Using CP2K with optB88-vdW, volume per atom and transverse speed of sound were calculated for 8 crystals that contain cadmium. The table gives the results.

```
crystal           volume per atom (Å³)  transverse speed of sound (km/s)
CdPbAs2 (I-42d)                 31.457                               1.6
Cd4TeSe3 (P-43m)                31.570                               1.5
CdPb3Se4 (Pm-3m)                29.408                               1.8
CdSe (rock salt)                23.967                               2.1
YCd (CsCl type)                 26.278                               2.1
CdGeAs2 (I-42d)                 26.777                               2.2
Ca3Tl2Cd (P-3m1)                28.903                               1.8
CdPbSe2 (P4/mmm)                27.619                               1.9
```

- Crystals with a larger volume per atom mostly have a lower transverse speed of sound, though not in every case.
- Compare CdGeAs2 with CdSe. The volume per atom of CdGeAs2 is 26.777 Å³, that of CdSe 23.967 Å³, and yet the transverse speed of sound of CdGeAs2 (2.2 km/s) is higher than that of CdSe (2.1 km/s).
- Between CdSe (23.967 Å³) and Cd4TeSe3 (31.570 Å³) lies the whole spread of volume per atom in this table.